Calculated density, volume per atom and formation energy of crystals that contain carbon

12 crystals that contain carbon listed. Their density, volume per atom and formation energy were calculated with r2SCAN+SOC, run in the unnamed plane-wave code.

\begin{tabular}{lrrrr}
\hline
crystal & structure & density (g/cm³) & volume per atom (Å³) & formation energy (eV/atom) \\
\hline
Sc2C & Fd-3m & 3.19 & 17.67 & -0.638 \\
MgZrSeC & P3m1 & 3.88 & 22.09 & -0.368 \\
TiNb2WC4 & P3m1 & 7.59 & 12.73 & -0.170 \\
Nb3C2 & P-3m1 & 7.69 & 13.08 & -0.625 \\
Nb2GaC & R3m & 7.71 & 14.41 & -0.633 \\
TiTaAlC & P6\_3mc & 7.94 & 14.00 & -0.767 \\
TaAlMoC & P6\_3mc & 9.54 & 13.75 & -0.402 \\
Hf2TiCN2 & I4/mmm & 10.94 & 11.25 & -1.674 \\
Hf2GaC & P6\_3/mmc & 11.28 & 16.15 & -0.876 \\
Ta2RuCN2 & Pm & 12.15 & 11.46 & -0.343 \\
Hf2TaC3 & I4/mmm & 13.30 & 11.94 & -1.029 \\
HfTa3C4 & Pmmm & 14.03 & 11.38 & -0.854 \\
\hline
\end{tabular}

The density of HfTa3C4 is the highest here, 14.03 g/cm³. That of Sc2C is the lowest, 3.19 g/cm³. Most crystals here follow one pattern. The higher the density, the smaller the volume per atom. A few break it. Compare Hf2GaC and TiNb2WC4. Hf2GaC has the higher density, 11.28 g/cm³ against 7.59 g/cm³. But its volume per atom is larger, 16.15 Å³ against 12.73 Å³. Mean atomic mass: 109.7 u for Hf2GaC, 58.2 u for TiNb2WC4. Density is mean atomic mass over volume per atom. So Hf2GaC is denser than TiNb2WC4, although its volume per atom is larger. Of these crystals, 4 contain hafnium. Their densities average 12.39 g/cm³, against 7.46 g/cm³ for the others.